### Crystals that contain tungsten and their calculated volume per atom, density and formation energy

Calculations with PET-MAD-S 1.6 in UPET 0.3.1 supply the volume per atom, density and formation energy of the 11 crystals that contain tungsten shown below. The column of mean atomic mass is derived from the chemical formulae rather than from the calculations.

```
crystal    structure  volume per atom (Å³)  mean atomic mass (u)  density (g/cm³)  formation energy (eV/atom)
TaW2MoN4        P3m1                 10.24                  87.6            14.21                      −0.527
NbWCN           Pmm2                 10.76                  75.7            11.68                      −0.639
HfTa3WC5        Imm2                 11.16                  96.5            14.37                      −0.634
TiVW2C2           Pm                 12.06                  81.8            11.26                      −0.449
NbWSiC          P3m1                 13.14                  79.2            10.01                      −0.287
HfWC2          P-6m2                 13.18                  96.6            12.16                      −0.417
Ti3WSi4           Pm                 14.42                  55.0             6.33                      −0.615
WMo             Imma                 15.88                 139.9            14.62                      −0.007
Al4CuW          Cmme                 16.11                  59.2             6.11                       0.047
NbW3      Cu3Au type                 16.69                 161.1            16.03                       0.546
ScHfV2W2        Imm2                 17.36                 115.5            11.05                      −0.017
```

Taken as a whole, the table shows a larger volume per atom for crystals whose formation energy is higher. The tendency does not hold for TaW2MoN4 and HfTa3WC5. With a formation energy of −0.527 eV/atom, TaW2MoN4 lies above HfTa3WC5 at −0.634 eV/atom, yet the volume per atom of TaW2MoN4 is smaller, with 10.24 Å³ against 11.16 Å³. Another departure concerns TiVW2C2 and Ti3WSi4. Although TiVW2C2 possesses the higher formation energy of the two, −0.449 eV/atom as opposed to −0.615 eV/atom, its volume per atom of 12.06 Å³ is smaller than that of Ti3WSi4, which is 14.42 Å³.